Computed Debye temperature, lattice parameter b and longitudinal speed of sound for a set of crystals of space group P-1

The table below lists the Debye temperature, lattice parameter b and longitudinal speed of sound of 13 crystals of space group P-1, all calculated with PBEsol in the unnamed code.

<table>
<tr><th>crystal</th><th>elastic Debye temperature (K)</th><th>b (Å)</th><th>longitudinal speed of sound (km/s)</th></tr>
<tr><td>RbAuI2Br</td><td>89.92</td><td>7.61</td><td>1.9</td></tr>
<tr><td>CsKTl2O2</td><td>142.92</td><td>7.36</td><td>2.3</td></tr>
<tr><td>LuV4AgO12</td><td>311.48</td><td>7.10</td><td>3.9</td></tr>
<tr><td>Sr3Cu2PbO6</td><td>379.62</td><td>7.00</td><td>5.1</td></tr>
<tr><td>Na3Y3Se2S4</td><td>326.83</td><td>6.90</td><td>4.8</td></tr>
<tr><td>YSc2In2N5</td><td>590.48</td><td>6.59</td><td>7.2</td></tr>
<tr><td>TaNbW2Si8</td><td>605.78</td><td>6.45</td><td>7.1</td></tr>
<tr><td>NaLi3PbO4</td><td>399.58</td><td>6.26</td><td>4.8</td></tr>
<tr><td>ZrTa8Nb</td><td>235.40</td><td>5.49</td><td>4.1</td></tr>
<tr><td>TiTa8NbMo2</td><td>278.14</td><td>5.38</td><td>4.5</td></tr>
<tr><td>ZrHfSi4</td><td>513.18</td><td>5.17</td><td>6.4</td></tr>
<tr><td>SrCaMg2O8</td><td>476.51</td><td>5.15</td><td>6.6</td></tr>
<tr><td>KTlAs2F12</td><td>160.65</td><td>5.00</td><td>2.2</td></tr>
</table>

TaNbW2Si8 stands out with the highest Debye temperature in the table (605.78 K), while the lowest Debye temperature belongs to RbAuI2Br (89.92 K). Crystals with a higher Debye temperature tend to have a higher longitudinal speed of sound as well, although the trend is not strict. One exception is worth pointing out: LuV4AgO12 has a higher Debye temperature than ZrTa8Nb (311.48 K against 235.40 K), but its longitudinal speed of sound is lower, 3.9 km/s compared with 4.1 km/s.

A word of caution: calculations like these say nothing about whether every crystal here can be made, and some of them are known only on paper.